Computed density, lattice parameter a and Fermi velocity for crystals with the fluorite structure

For 8 crystals with the fluorite structure, the density, lattice parameter a and Fermi velocity were calculated with PBEsol in SIESTA and are given below. Mean atomic masses are taken from the chemical formula, not calculated.

```
crystal  mean atomic mass (u)  density (g/cm³)   a (Å)  mean Fermi velocity (×10⁵ m/s)
PO2                        21              3.9  4.7344                            5.19
MnO2                       29              5.5  4.7210                            3.14
TiAl2                      34              2.8  6.1992                            4.10
SnO2                       50              7.4  5.1334                            1.51
LuN2                       68              9.0  5.3063                            3.56
WSi2                       80              8.0  5.8434                            5.09
BiO2                       80              9.7  5.4942                            2.69
PtSn2                     144             10.6  6.4679                            9.28
```

Of all entries, the lattice parameter a is largest for PtSn2, at 6.4679 Å, and smallest for MnO2, at 4.7210 Å. A higher mean atomic mass mostly goes with a larger lattice parameter a. The trend does not hold for LuN2 compared with TiAl2. With a mean atomic mass of 68 u against 34 u, LuN2 still has the smaller lattice parameter a, 5.3063 Å against 6.1992 Å. Crystals that contain oxygen, 4 in total, average 5.0207 Å in lattice parameter a. The remaining crystals average 5.9542 Å.